# Crystals of two elements compared by mean nearest-neighbour distance and density of states near the Fermi level

For 8 crystals of two elements, the table gives mean nearest-neighbour distance and density of states near the Fermi level. Everything in it was computed with BLYP in SIESTA. The mean atomic mass is taken from the formula, not from any of the calculations.

```
crystal	mean atomic mass (u)	mean nearest-neighbour distance (Å)	DOS within 0.2 eV of the Fermi level (states/eV per atom)
ZrB2 (P6/mmm)	37.61	2.092	0.1
HfTi3 (P4/mmm)	80.52	2.946	1.9
CoRu3 (Pmm2)	90.54	2.635	1.1
Be5Au (F-43m)	40.34	2.274	0.1
Zr2Ni (I4/mcm)	80.38	2.751	1.2
TiN (rock salt)	30.94	2.153	0.5
CoRu (NiAs type)	80.00	2.606	1.5
ZrN (rock salt)	52.62	2.328	0.4
```

As a rule, a larger mean nearest-neighbour distance goes along with a higher density of states near the Fermi level in this table, though it doesn't hold for every pair. CoRu3 doesn't fit that tendency. Its mean nearest-neighbour distance is larger than that of CoRu (2.635 Å against 2.606 Å), yet its density of states near the Fermi level is lower (1.1 states/eV per atom against 1.5 states/eV per atom).